**Crystals of four elements compared by minimum direct gaps**

Here we turn to 11 crystals of four elements. Their minimum direct gaps, as calculated with PBE+D3 in PySCF 2.15.1, are listed in the table that follows. Before these calculations were made, the crystal structures had been relaxed with a different method, PBE. The column for the mean atomic mass requires no calculation, as it is given by the formula of each crystal.

| crystal | structure | mean atomic mass (u) | minimum direct gap (eV) |
|---|---|---|---|
| K2Si2Pb2O7 | P-3 | 50.8 | 3.200 |
| LaCuSO | P4/nmm | 62.6 | 1.770 |
| LaCuSeO | P4/nmm | 74.4 | 1.493 |
| Zn4Te2SeS | Pm | 78.5 | 0.369 |
| Cs2InAuCl6 | Pmn2_1 | 79.0 | 0.928 |
| LaCuTeO | P4/nmm | 86.5 | 1.474 |
| Cs2InAuBr6 | Pmn2_1 | 105.7 | 0.608 |
| Cs2SnPbBr6 | P4/mmm | 107.1 | 1.190 |
| Cs3KAg2Sb2 | Pm | 112.1 | 1.100 |
| Bi2Sb2Te3Se3 | Cm | 128.1 | 0.688 |
| Cs2InAuI6 | Pmn2_1 | 133.9 | 0.338 |

We can see a general tendency here: where the mean atomic mass is higher, the minimum direct gap is mostly smaller. Cs2SnPbBr6 is one case that doesn't fit. Its mean atomic mass of 107.1 u is higher than the 78.5 u of Zn4Te2SeS. Its minimum direct gap of 1.190 eV is larger than the 0.369 eV of Zn4Te2SeS.